### The minimum optical phonon frequency, shear modulus and band gap of crystals that contain nitrogen

Calculations with PBE in VASP 6.6.1 gave the minimum optical phonon frequency, shear modulus and band gap of 8 crystals that contain nitrogen. The table below shows the results.

```json
[
  {"crystal": "CsLaNF", "structure": "R3m", "min. optical phonon at Γ (cm⁻¹)": 39.6, "shear modulus (GPa)": 21.16, "band gap (eV)": 1.502},
  {"crystal": "Sn3N4", "structure": "I-43d", "min. optical phonon at Γ (cm⁻¹)": 76.2, "shear modulus (GPa)": 43.66, "band gap (eV)": 0.237},
  {"crystal": "YAlN2", "structure": "P-6m2", "min. optical phonon at Γ (cm⁻¹)": -354.6, "shear modulus (GPa)": 50.43, "band gap (eV)": 0.318},
  {"crystal": "Y2ScAlN4", "structure": "R-3m", "min. optical phonon at Γ (cm⁻¹)": 99.2, "shear modulus (GPa)": 102.83, "band gap (eV)": 0.312},
  {"crystal": "Nb4CN3", "structure": "Cmmm", "min. optical phonon at Γ (cm⁻¹)": 96.3, "shear modulus (GPa)": 152.57, "band gap (eV)": 0.000},
  {"crystal": "Zr3CN2", "structure": "I4/mmm", "min. optical phonon at Γ (cm⁻¹)": 171.4, "shear modulus (GPa)": 164.34, "band gap (eV)": 0.000},
  {"crystal": "Hf3CN2", "structure": "P-3m1", "min. optical phonon at Γ (cm⁻¹)": 98.0, "shear modulus (GPa)": 175.22, "band gap (eV)": 0.000},
  {"crystal": "HfTiCN", "structure": "P4/mmm", "min. optical phonon at Γ (cm⁻¹)": 217.5, "shear modulus (GPa)": 190.16, "band gap (eV)": 0.000}
]
```

The shear modulus of HfTiCN is 190.16 GPa. This is the highest value in the table. The shear modulus of CsLaNF is the lowest, at 21.16 GPa. The table shows a tendency. The higher the shear modulus, the smaller the band gap, in most cases. Compare YAlN2 and Sn3N4. The shear modulus is 50.43 GPa for YAlN2 and 43.66 GPa for Sn3N4. The band gap is 0.318 eV for YAlN2 and 0.237 eV for Sn3N4. So YAlN2 has the higher shear modulus but the larger band gap. Averaged over the 4 crystals that contain carbon, the shear modulus is 170.57 GPa. Averaged over the others, it is 54.52 GPa. In the table, a negative phonon frequency stands for an imaginary frequency. An imaginary frequency means that the structure is not stable in this form.